Computed shear modulus, longitudinal speed of sound, formation energy and Debye temperature: crystals that contain platinum

The table lists shear modulus, longitudinal speed of sound, formation energy and Debye temperature for 16 crystals that contain platinum, calculated with SevenNet-l3i5 in SevenNet.

```json
[
  {"crystal": "Fe5Co4Pt (P4/mmm)", "shear modulus (GPa)": 84, "longitudinal speed of sound (km/s)": 5.5, "formation energy (eV/atom)": -0.122, "elastic Debye temperature (K)": 420.6},
  {"crystal": "NiPtRu2Si8 (R3m)", "shear modulus (GPa)": 19, "longitudinal speed of sound (km/s)": 5.3, "formation energy (eV/atom)": -0.419, "elastic Debye temperature (K)": 235.7},
  {"crystal": "Zr4CoPt3Si4 (Pm)", "shear modulus (GPa)": 61, "longitudinal speed of sound (km/s)": 5.2, "formation energy (eV/atom)": -1.092, "elastic Debye temperature (K)": 333.3},
  {"crystal": "MnCo9Pt2 (P-3m1)", "shear modulus (GPa)": 92, "longitudinal speed of sound (km/s)": 5.1, "formation energy (eV/atom)": -0.012, "elastic Debye temperature (K)": 411.5},
  {"crystal": "Al2Cu2Pt (R3m)", "shear modulus (GPa)": 48, "longitudinal speed of sound (km/s)": 4.9, "formation energy (eV/atom)": -0.320, "elastic Debye temperature (K)": 324.0},
  {"crystal": "TiAlPtW (P4mm)", "shear modulus (GPa)": 62, "longitudinal speed of sound (km/s)": 4.8, "formation energy (eV/atom)": -0.557, "elastic Debye temperature (K)": 302.2},
  {"crystal": "Fe2Co3Pt3 (P4mm)", "shear modulus (GPa)": 77, "longitudinal speed of sound (km/s)": 4.8, "formation energy (eV/atom)": -0.140, "elastic Debye temperature (K)": 332.8},
  {"crystal": "NiPtAs4 (P2_1/c)", "shear modulus (GPa)": 44, "longitudinal speed of sound (km/s)": 4.6, "formation energy (eV/atom)": -0.395, "elastic Debye temperature (K)": 287.1},
  {"crystal": "FeNi2Pt (P-6m2)", "shear modulus (GPa)": 66, "longitudinal speed of sound (km/s)": 4.5, "formation energy (eV/atom)": 0.031, "elastic Debye temperature (K)": 333.2},
  {"crystal": "NiPdPt2 (Pmmm)", "shear modulus (GPa)": 57, "longitudinal speed of sound (km/s)": 4.3, "formation energy (eV/atom)": 0.000, "elastic Debye temperature (K)": 260.9},
  {"crystal": "FeNiPt2 (Pmmm)", "shear modulus (GPa)": 77, "longitudinal speed of sound (km/s)": 4.3, "formation energy (eV/atom)": -0.168, "elastic Debye temperature (K)": 311.5},
  {"crystal": "Pd4Pt2Si2Ge (Amm2)", "shear modulus (GPa)": 31, "longitudinal speed of sound (km/s)": 4.3, "formation energy (eV/atom)": -0.616, "elastic Debye temperature (K)": 225.1},
  {"crystal": "Y4NiPt3Sb4 (P-43m)", "shear modulus (GPa)": 37, "longitudinal speed of sound (km/s)": 4.1, "formation energy (eV/atom)": -1.151, "elastic Debye temperature (K)": 238.2},
  {"crystal": "LiPtSi (half-Heusler)", "shear modulus (GPa)": 12, "longitudinal speed of sound (km/s)": 3.9, "formation energy (eV/atom)": -0.590, "elastic Debye temperature (K)": 161.8},
  {"crystal": "PdPtGe2 (Pmn2_1)", "shear modulus (GPa)": 25, "longitudinal speed of sound (km/s)": 3.7, "formation energy (eV/atom)": -0.484, "elastic Debye temperature (K)": 197.2},
  {"crystal": "MgHf4Pt (C2/m)", "shear modulus (GPa)": 24, "longitudinal speed of sound (km/s)": 3.4, "formation energy (eV/atom)": -0.356, "elastic Debye temperature (K)": 169.6}
]
```

Crystals whose shear modulus is higher tend to have a higher Debye temperature as well. One case against the tendency is FeNiPt2 versus Zr4CoPt3Si4: shear modulus 77 GPa against 61 GPa, but Debye temperature 311.5 K against 333.3 K, so the Debye temperature of FeNiPt2 is lower. Averaged over the 4 crystals that contain cobalt, the shear modulus is 78 GPa. For the rest it is 42 GPa.